The following table collects the elastic constant C11, Poisson's ratio and elastic constant C44 for 10 crystals of space group P4/mmm. Every entry comes from a calculation with PBE in VASP.

```
crystal    C11 (GPa)  Poisson's ratio  C44 (GPa)
Zn2TeSe          102             0.30       24.5
Pt2SiGe          181             0.46       15.8
TiNbAl5Co        195             0.25       89.5
Y2PN             207             0.20       68.1
Ni2HgSi          209             0.36       37.7
Sc2PN            241             0.21       80.8
ZnPd             215             0.34       76.2
MnIr             586             0.22      219.0
La2PN            155             0.24       45.4
NaLaTi2O6        317             0.28       81.0
```

Reading down the elastic constant C11 column, MnIr has the highest value at 586 GPa, and Zn2TeSe has the lowest at 102 GPa. As a rule, elastic constant C11 and elastic constant C44 move together in this table. A higher elastic constant C11 tends to come with a higher elastic constant C44, though not in every case. A departure from this is found for ZnPd and TiNbAl5Co. Although the elastic constant C11 of ZnPd is higher (215 GPa versus 195 GPa), its elastic constant C44 is lower (76.2 GPa versus 89.5 GPa). In the sequence Sc2PN 241 GPa, Y2PN 207 GPa, La2PN 155 GPa, only one element is replaced by the next one down its group, and each step lowers the elastic constant C11.